**Crystals of space group I4/m: maximum atomic spin moments**

Using r2SCAN in VASP, the maximum atomic spin moments were calculated for 13 crystals of space group I4/m, and these values make up the table below. For the structures, I used geometries that had been relaxed earlier with PBEsol. While the other values come from the calculations, the mean atomic mass is fixed by the formula of each crystal.

```
crystal,max. spin moment of an atom (μB),mean atomic mass (u)
MnAu4,4.168,168.6
Sr2HfMnO6,2.771,50.5
Co4Rh,1.942,67.7
Nb4VN5,1.745,49.3
Sr2RuSnO6,1.500,49.1
Sr2ZrRuO6,1.459,46.4
ZrRuPb2O6,1.458,70.3
TiRuPb2O6,1.439,65.9
RuSnPb2O6,1.429,73.0
RuGePb2O6,1.369,68.4
Ni2Pt12Ru,1.218,170.6
Sr2NbRuO6,0.819,46.5
Ba2CuWO6,0.693,61.8
```

For these crystals, the mean atomic mass and the maximum atomic spin moment vary without any clear connection to each other.